### Volume per atom, band gap, formation energy and effective electron mass for crystals that contain lithium

Listed: volume per atom, band gap, formation energy and effective electron mass of 10 crystals that contain lithium. All values were calculated with HSE06 in VASP 6.6.1.

```json
[
  {"crystal": "LiTaO2 (P6_3/mmc)", "volume per atom (Å³)": 9.44, "band gap (eV)": 2.73, "formation energy (eV/atom)": -2.502, "electron mass (mₑ)": 1.7},
  {"crystal": "Li3PO4 (I-42m)", "volume per atom (Å³)": 9.60, "band gap (eV)": 8.00, "formation energy (eV/atom)": -2.540, "electron mass (mₑ)": 0.6},
  {"crystal": "Li8GeSnO8 (Amm2)", "volume per atom (Å³)": 10.00, "band gap (eV)": 5.12, "formation energy (eV/atom)": -2.013, "electron mass (mₑ)": 0.6},
  {"crystal": "LiTaO3 (R3c)", "volume per atom (Å³)": 10.51, "band gap (eV)": 5.32, "formation energy (eV/atom)": -2.833, "electron mass (mₑ)": 1.0},
  {"crystal": "LiTa2AgO6 (R3)", "volume per atom (Å³)": 11.58, "band gap (eV)": 3.87, "formation energy (eV/atom)": -2.451, "electron mass (mₑ)": 0.9},
  {"crystal": "LiGaS2 (I-42d)", "volume per atom (Å³)": 19.99, "band gap (eV)": 4.23, "formation energy (eV/atom)": -1.144, "electron mass (mₑ)": 0.3},
  {"crystal": "LiTaSe3 (R3c)", "volume per atom (Å³)": 21.91, "band gap (eV)": 1.38, "formation energy (eV/atom)": -0.878, "electron mass (mₑ)": 0.5},
  {"crystal": "Li2CdSnS4 (I-42m)", "volume per atom (Å³)": 22.71, "band gap (eV)": 3.05, "formation energy (eV/atom)": -0.952, "electron mass (mₑ)": 0.3},
  {"crystal": "LiCdAgSiSe4 (I-4)", "volume per atom (Å³)": 24.88, "band gap (eV)": 2.11, "formation energy (eV/atom)": -0.714, "electron mass (mₑ)": 0.2},
  {"crystal": "KLiCdTe2 (I-4m2)", "volume per atom (Å³)": 31.70, "band gap (eV)": 2.19, "formation energy (eV/atom)": -0.981, "electron mass (mₑ)": 0.2}
]
```

As a rule, the effective electron mass falls as the volume per atom rises in this table. Against the tendency, the effective electron mass of LiTaO3 is larger than that of Li3PO4 (1.0 mₑ against 0.6 mₑ), although LiTaO3 has the larger volume per atom (10.51 Å³ against 9.60 Å³). Split by whether they contain oxygen, the crystals give mean effective electron masses of 1.0 mₑ (5 crystals) and 0.3 mₑ (the rest).